## Crystals that contain copper: elastic constant C11 and mean nearest-neighbour distance

The table below lists the elastic constant C11 and mean nearest-neighbour distance of 12 crystals that contain copper, all calculated with SevenNet-0 in SevenNet.

```
crystal,structure,C11 (GPa),mean nearest-neighbour distance (Å)
CuBiF4,R-3m,36,2.345
InCu2BTe4,I-4,62,2.444
In8Cu5Au3,P-3m1,79,2.669
MgCu2SeS2,P3m1,86,2.297
CaCu2Se2,P-3m1,89,2.575
AlCuAu,half-Heusler,107,2.562
MnAl4Cu,I422,108,2.504
TiCu2Mo,P-6m2,132,2.672
ZnCuO2,P-4m2,179,1.986
Al6NiCuPt2,P3m1,183,2.481
Nb2Al5Cu2Rh5,P4mm,203,2.587
GaCuSn2O6,R3,263,2.021
```

The elastic constant C11 runs from 36 GPa for CuBiF4 up to 263 GPa for GaCuSn2O6. I don't see any clear relation between elastic constant C11 and mean nearest-neighbour distance in this table.